For 11 point defects in crystals that contain selenium, we calculated the outward shift of the neighbours and defect formation energy with PBEsol in GPAW, and the results are collected in the table below.

| crystal | crystal structure | defect | mean outward shift of neighbours (Å) | defect formation energy (eV) |
|---|---|---|---|---|
| ZnSe2 | Pa-3 | Se vacancy, cell of 23 atoms | 0.07 | 0.4 |
| CdHgTeSe | Pmm2 | Te-on-Hg antisite, cell of 32 atoms | 0.08 | 1.9 |
| Ta2Se5 | Pbam | Se vacancy (site 1 of 3), cell of 27 atoms | 0.06 | 2.8 |
| Ge3TeSeS | Cm | S-on-Se antisite, cell of 24 atoms | −0.05 | 0.0 |
| TeSe5 | P1 | Se vacancy (site 1 of 5), cell of 29 atoms | 0.05 | 0.9 |
| Hf3Te2Se2S2 | – | Te vacancy, sheet, cell of 26 atoms | 0.29 | 2.3 |
| Zn6SeS5 | P3m1 | Zn vacancy (site 2 of 6), cell of 35 atoms | −0.19 | 3.1 |
| WMo2Se6 | – | Se-on-Mo antisite (site 1 of 2), sheet, cell of 27 atoms | 0.12 | 5.2 |
| Zn2SeS | P3m1 | S-on-Zn antisite (site 5 of 6), cell of 36 atoms | 0.10 | 3.8 |
| WSe2 | – | W vacancy, sheet, cell of 35 atoms | −0.02 | 5.7 |
| Pb2SeS | R-3m | Se-on-S antisite, cell of 28 atoms | 0.06 | 0.1 |

Of all entries, the Te vacancy in Hf3Te2Se2S2 has the largest outward shift of the neighbours (0.29 Å) and the Zn vacancy in Zn6SeS5 the smallest (−0.19 Å). No clear relation between outward shift of the neighbours and defect formation energy is apparent in this table.

The defects are neutral, and their energies refer to atoms exchanged with the pure elements.